**Table of Poisson's ratio, elastic constant C44 and minimum optical phonon frequency for crystals of space group I4/mmm that contain tin**

Calculations with PBEsol in VASP yield the Poisson's ratio, elastic constant C44 and minimum optical phonon frequency for 10 crystals of space group I4/mmm that contain tin. These values make up the table.

```
crystal,Poisson's ratio,C44 (GPa),min. optical phonon at Γ (cm⁻¹)
Sn4PbTe4Se,0.26,15,14.92
Cs2SnBr4Cl2,0.26,7,26.93
SnPb2S3,0.27,19,-45.45
SnPb4Se2S3,0.27,17,-75.86
SnPb2SeS2,0.27,17,33.24
Sn4PbS5,0.28,17,27.53
AgAuSn,0.38,29,40.27
AuPdSn,0.40,18,54.80
CuAgSn,0.40,10,66.40
Au2Sn,0.40,27,74.36
```

Among these crystals, Au2Sn reaches the highest minimum optical phonon frequency. The crystal with the lowest minimum optical phonon frequency is SnPb4Se2S3. The Poisson's ratio broadly follows the minimum optical phonon frequency. One exception is Cs2SnBr4Cl2. Its minimum optical phonon frequency of 26.93 cm⁻¹ exceeds the -75.86 cm⁻¹ of SnPb4Se2S3, but its Poisson's ratio (0.26) is lower than that of SnPb4Se2S3 (0.27). A negative frequency in this table stands for an imaginary mode. The presence of an imaginary mode means that this form of the structure is not stable.